### Maximum shift of a host atom, gap between filled and empty levels and outward shift of the neighbours in point defects in crystals that contain selenium

The table holds calculated maximum shift of a host atom, gap between filled and empty levels and outward shift of the neighbours. It covers 10 point defects in crystals that contain selenium. The calculations used PBE+D3(BJ) in the unnamed code.

```
crystal      crystal structure                                                                                defect  max. shift of a host atom (Å)  gap between filled and empty levels (eV)  mean outward shift of neighbours (Å)
BiSbTe2Se                   P1                                  Bi vacancy (next to 2 Se and 4 Te), cell of 29 atoms                           0.36                                       0.0                                  −0.1
MoSe2                 P6_3/mmc                                                          Mo vacancy, cell of 23 atoms                           0.07                                       0.0                                  −0.1
Al6Se5S                     Cm                                            Al vacancy (site 6 of 6), cell of 35 atoms                           1.20                                       0.0                                  −0.7
InSe                       R3m  Se vacancy (site 1 of 2), −0.5% biaxial strain in the (0001) plane, cell of 27 atoms                           0.38                                       0.7                                  −0.3
BiSb3Te5Se                 R3m                                            Te vacancy (site 4 of 5), cell of 29 atoms                           0.69                                       0.2                                  −0.2
Mo2Se3S                   P3m1                            Se-on-Mo antisite (next to 3 S and 3 Se), cell of 24 atoms                           0.19                                       0.0                                   0.1
In2TeSe                     Cm                                     Te-on-Se antisite (site 4 of 4), cell of 32 atoms                           0.12                                       0.4                                   0.1
Sb4Te3Se3                 C2/m                                     Sb-on-Te antisite (3-fold site), cell of 30 atoms                           0.15                                       0.0                                  −0.1
Ga2In2TeSe3                 Cm            Se-on-Te antisite, +1% biaxial strain in the (100) plane, cell of 32 atoms                           0.09                                       0.2                                  −0.1
GaInSeS                   P3m1                                     Se-on-S antisite (next to 3 In), cell of 32 atoms                           0.03                                       0.5                                   0.0
```

As a rule, the maximum shift of a host atom is smaller where the outward shift of the neighbours is larger. The rule is not strict. An exception: the Se-on-Mo antisite in Mo2Se3S has a larger outward shift of the neighbours than the Mo vacancy in MoSe2 (0.1 Å against −0.1 Å). Its maximum shift of a host atom is larger all the same (0.19 Å against 0.07 Å).